The table below lists the mean nearest-neighbour distance and surface energy of 7 films with (001) faces, and every value in it was calculated with MACE-MPA-0 in MACE.

| crystal | crystal structure | film | mean nearest-neighbour distance (Å) | surface energy (J/m²) |
|---|---|---|---|---|
| GeSn3(001) | C2/c | 6.0 Å | 2.882 | 0.38 |
| TiGe2(001) | Fddd | 8.8 Å | 2.625 | 1.41 |
| CsGaS2(001) | C2/c | 16.6 Å | 2.601 | 0.37 |
| NiCu4(001) | C2/m | 16.3 Å | 2.509 | 1.51 |
| SrRuO3(001) | Pnma | 11.2 Å | 2.067 | 1.14 |
| TiO2(001) | P2_1/c | 9.9 Å | 1.853 | 0.42 |
| CrO2(001) | P4_2/mnm | 7.3 Å | 1.773 | 1.39 |

Of all the crystals listed, NiCu4(001) has the highest surface energy (1.51 J/m²) and CsGaS2(001) the lowest (0.37 J/m²). Knowing the surface energy of a crystal in this table does not tell us much about its mean nearest-neighbour distance, since the two show no clear relation here. Looking only at the surface energy, we could hardly tell TiGe2(001) (1.41 J/m²) from CrO2(001) (1.39 J/m²). Their mean nearest-neighbour distance, on the other hand, is clearly different, with 2.625 Å and 1.773 Å.